For 11 crystals that contain germanium, the density and maximum zone-centre phonon frequency without LO shift were calculated with VASP at the r2SCAN level. The results are given in the table.

| crystal | structure | density (g/cm³) | max. phonon at Γ, no LO shift (cm⁻¹) |
|---|---|---|---|
| CdGeN2 | R-3m | 5.392 | 920 |
| BaGeF6 | R-3m | 4.883 | 627 |
| Si3Ge2Sn | P3m1 | 4.152 | 471 |
| Ge3C | P3m1 | 5.541 | 621 |
| Ge2TeSe | P4/mmm | 5.964 | 90 |
| Si2GeC | P-4m2 | 3.858 | 620 |
| Si5Ge3 | P-43m | 3.545 | 474 |
| VGe2B | P3m1 | 5.620 | 515 |
| Si2GeSn | Pmm2 | 4.260 | 451 |
| SiGe2Sn | P-4m2 | 4.883 | 382 |
| Si7GeC8 | F-43m | 3.604 | 839 |

No systematic dependence of the density on the maximum zone-centre phonon frequency without LO shift can be discerned from these data. The extremes of the maximum zone-centre phonon frequency without LO shift are given by CdGeN2 with 920 cm⁻¹ at the upper end and by Ge2TeSe with 90 cm⁻¹ at the lower end.